Below are shear modulus, effective electron mass, effective hole mass and density for 9 crystals of four elements. Every value comes from PBE calculations done in the unnamed plane-wave code.

| crystal | shear modulus (GPa) | electron mass (mₑ) | hole mass (mₑ) | density (g/cm³) |
|---|---|---|---|---|
| Hf2SiGeO8 (I-4) | 92.95 | 1.262 | 1.5 | 7.861 |
| LuYAl2O6 (Imm2) | 95.74 | 0.792 | 1.0 | 6.660 |
| Na3PSe2S2 (Fmm2) | 10.65 | 0.653 | 0.8 | 2.814 |
| LiGaAsCl (I2_12_12_1) | 11.39 | 0.528 | 0.8 | 3.289 |
| Sc2AlInO6 (R3) | 78.04 | 0.495 | 1.7 | 4.780 |
| YScAlN3 (P3m1) | 109.57 | 0.290 | 0.4 | 4.862 |
| Zn3CdSeS3 (Amm2) | 25.83 | 0.134 | 0.3 | 4.483 |
| Mg2Cd2TeSe3 (P3m1) | 14.26 | 0.120 | 0.4 | 4.405 |
| Zn6Te3Se2S (P31m) | 24.20 | 0.091 | 0.2 | 5.158 |

As a rule, though with exceptions, the density is higher in crystals whose shear modulus is higher. Compared with Zn6Te3Se2S, Sc2AlInO6 has a higher shear modulus, 78.04 GPa against 24.20 GPa, and nevertheless a lower density, 4.780 g/cm³ against 5.158 g/cm³. Looking down the density column, the values run from 2.814 g/cm³ for Na3PSe2S2 to 7.861 g/cm³ for Hf2SiGeO8.